The table below lists the Debye temperature and elastic constant C13 I have calculated so far for 10 crystals of space group R3m, using Stillinger-Weber in LAMMPS 22 Jul 2025. Unlike the other columns, the mean atomic mass needs no calculation beyond the formula.

| crystal | mean atomic mass (u) | elastic Debye temperature (K) | C13 (GPa) |
|---|---|---|---|
| Zn5Cd2S7 | 55.44 | 331 | 56.2 |
| Zn5Te2Se2S | 77.21 | 299 | 53.6 |
| Cd4HgSe4S | 99.82 | 244 | 31.6 |
| Cd5Te2Se2S | 100.73 | 229 | 29.5 |
| Zn3Cd2Te4Se | 101.03 | 211 | 32.6 |
| Cd3HgTe3S | 119.08 | 194 | 30.4 |
| Cd2Hg3Te2Se3 | 131.87 | 175 | 32.2 |
| Hg5Se4S | 135.09 | 172 | 38.6 |
| HgZnTe2 | 130.29 | 166 | 32.9 |
| Hg5Te2Se2S | 144.82 | 154 | 36.1 |

Among these results, Cd5Te2Se2S has the lowest elastic constant C13 (29.5 GPa) and Zn5Cd2S7 the highest elastic constant C13 (56.2 GPa). As far as these results go, there is no clear link between elastic constant C13 and mean atomic mass.